**Shear modulus, minimum direct gap, transverse speed of sound and longitudinal speed of sound across crystals that contain oxygen**

For 9 crystals that contain oxygen, the shear modulus, minimum direct gap, transverse speed of sound and longitudinal speed of sound were calculated with PBEsol, using VASP. The results are collected in the table that follows.

```
crystal	shear modulus (GPa)	minimum direct gap (eV)	transverse speed of sound (km/s)	longitudinal speed of sound (km/s)
BaO (zinc blende)	10	3.6	1.390	3.649
PbSb2O6 (P-31m)	46	2.3	2.586	4.879
AlNO4 (I-4)	27	6.5	3.192	5.724
Ca4As2O (I4/mmm)	44	1.3	3.544	5.867
Sc2SnPbO6 (R3)	59	2.3	3.013	5.878
BeWO4 (F-43m)	28	4.9	2.819	5.917
Hf2SiSnO8 (I-4m2)	69	3.5	3.047	6.411
BaTi2PbO6 (Fm-3m)	107	1.9	3.862	6.742
Na3LiAl4O8 (C2)	40	3.8	3.872	7.105
```

Broadly speaking, minimum direct gap and shear modulus move in opposite directions in this table. The tendency does not hold everywhere. For Hf2SiSnO8, the minimum direct gap is 3.5 eV, above the 1.3 eV of Ca4As2O, but the shear modulus of Hf2SiSnO8, 69 GPa, is higher than that of Ca4As2O, 44 GPa. Also at odds with the trend are BeWO4 and BaO. The minimum direct gap of BeWO4, 4.9 eV, is larger than that of BaO, 3.6 eV, whereas the shear modulus of BeWO4, 28 GPa, is higher than the 10 GPa found for BaO.